Using PET-OMat-S in UPET, the change in volume per atom and distance to the site's neighbours were calculated for 17 point defects in crystals that contain iron, and these values make up the table below.

| crystal | crystal structure | defect | change in volume (%) | mean distance to neighbours (Å) |
|---|---|---|---|---|
| FeAs2 | Pnnm | 6.25% P | -1.2 | 2.33 |
| Fe2P | P-62m | As-doped, cell of 27 atoms | 1.6 | 2.35 |
| Ga2Fe6C | P4/mmm | 25% Zn | 0.3 | 2.63 |
| Fe6Si | R-3m | Ru-doped, cell of 28 atoms | 1.3 | 2.50 |
| Fe3CoB4 | Pm | 25% P | 8.9 | 2.04 |
| MnFeNi6 | P4/mmm | 4.17% Li, −2% biaxial strain in the (001) plane | 0.2 | 2.50 |
| Fe3PO7 | R3m | 14.3% F | -0.4 | 2.11 |
| Fe9Co7 | Pm-3m | 11.1% Ru | 2.4 | 2.52 |
| Fe11Si5 | Pm-3m | 10% Sb | 3.1 | 2.53 |
| Fe3Re | P6_3/mmc | Mo-doped, cell of 24 atoms | 0.1 | 2.55 |
| Mn3Fe3Si2 | P-6m2 | 16.7% Ga | 1.1 | 2.55 |
| FeCoNiPd | Pmmm | 25% Cu | 0.6 | 2.62 |
| CrFeTe2 | P3m1 | 11.1% In | 3.9 | 2.96 |
| FeCo2Ni | P4/mmm | 12.5% Au | 2.2 | 2.59 |
| ZrFe2 | cubic Laves | Mo-doped, cell of 24 atoms | 1.9 | 2.53 |
| Fe | bcc | 6.25% Pd | 4.1 | 2.54 |
| MnFeNi2 | P4/mmm | 6.25% Cu | -1.4 | 2.56 |

There is no clear link between the distance to the site's neighbours and the change in volume per atom in the data collected here. Taking only the 4 crystals that contain cobalt, the mean change in volume per atom is 3.5 %, while for the remaining crystals it is 1.1 %.